### Crystals that contain nitrogen: volume per atom, band gap and formation energy

This table presents the volume per atom, band gap and formation energy of 16 crystals that contain nitrogen. The values were computed with LDA using CP2K.

```
crystal	volume per atom (Å³)	band gap (eV)	formation energy (eV/atom)
SiGeN2O (Cm)	12.37	4.145	-1.433
GaAl3N4 (P3m1)	10.43	3.546	-1.534
Sc2Al2GaN5 (R3m)	11.85	2.685	-1.577
ZrSi2GeSn2N8 (Pm)	13.18	1.799	-0.780
ScIn2N3 (P3m1)	14.76	0.787	-0.796
Y5InN6 (C2/m)	13.72	0.727	-1.800
Ga2InN3 (P6_3mc)	12.53	0.643	-0.537
Sn3N4 (P6_3/m)	15.87	0.625	-0.005
Sc2AlGa3N6 (P2/m)	9.69	0.475	-1.178
Ga2InN3 (P-3m1)	10.32	0.249	-0.190
GaInSbN (Pmm2)	20.34	0.000	-0.017
Al3B3AsN5 (Amm2)	11.32	0.000	-0.725
Ga8Sb3As4N (P3m1)	22.84	0.000	-0.123
Al6AsP2N3 (P3m1)	14.88	0.000	-0.817
ZnGeN2 (P-6m2)	12.30	0.000	0.406
CuTe2C2N2 (C2/m)	19.53	0.000	0.500
```

A higher formation energy is usually accompanied by a smaller band gap in this table. Not every pair follows the trend. Sn3N4, whose formation energy is higher than that of Al6AsP2N3 (-0.005 eV/atom versus -0.817 eV/atom), has a band gap of 0.625 eV, which is larger than the 0.000 eV found for Al6AsP2N3. A further counterexample is provided by SiGeN2O and Y5InN6. Although the formation energy of SiGeN2O is higher (-1.433 eV/atom against -1.800 eV/atom), its band gap is larger, at 4.145 eV as opposed to 0.727 eV for Y5InN6. Splitting the table into the 3 crystals that contain germanium and the remainder gives mean band gaps of 1.981 eV and 0.749 eV, respectively.